**Density of states near the Fermi level, net spin moment per atom and degree of spin polarisation near the Fermi level of crystals of three elements**

Listed below are density of states near the Fermi level, net spin moment per atom and degree of spin polarisation near the Fermi level for 11 crystals of three elements. None of the values is measured, since all come from PBE calculations in FLEUR MaX-R8.1. The atomic positions and cell shapes had been optimised with PBEsol in advance.

```
crystal    structure  DOS within 0.2 eV of the Fermi level (states/eV per atom)  net moment per atom (μB)  degree of spin polarisation (%)
VW2N3           Immm                                                      0.664                     0.283                               33
Fe3Co2Pd      P4/mmm                                                      0.666                     1.995                               56
Mn5Co4Pt      P4/mmm                                                      0.729                     2.089                               77
MnFe4Pt5        P2/m                                                      0.739                     1.671                               25
FeCoNi2         Cmmm                                                      0.774                     1.408                               59
Mn3PdN         Pm-3m                                                      0.783                     1.768                               13
VCrBi2         P-3m1                                                      0.853                     1.193                               55
Mn3Ir3Sn2       P4mm                                                      0.879                     1.048                               12
Zr2VN       P6_3/mmc                                                      0.974                     0.322                               28
GdScFe4        F-43m                                                      0.984                     2.098                                5
Co4SiGe         R-3m                                                      1.383                     0.210                               45
```

At 2.098 μB, the net spin moment per atom of GdScFe4 is the largest in the set. At 0.210 μB, that of Co4SiGe is the smallest. The table shows no clear relation between the density of states near the Fermi level and the net spin moment per atom. Crystals that contain vanadium number 3 in this table. Their mean net spin moment per atom is 0.599 μB, compared with 1.536 μB for the others.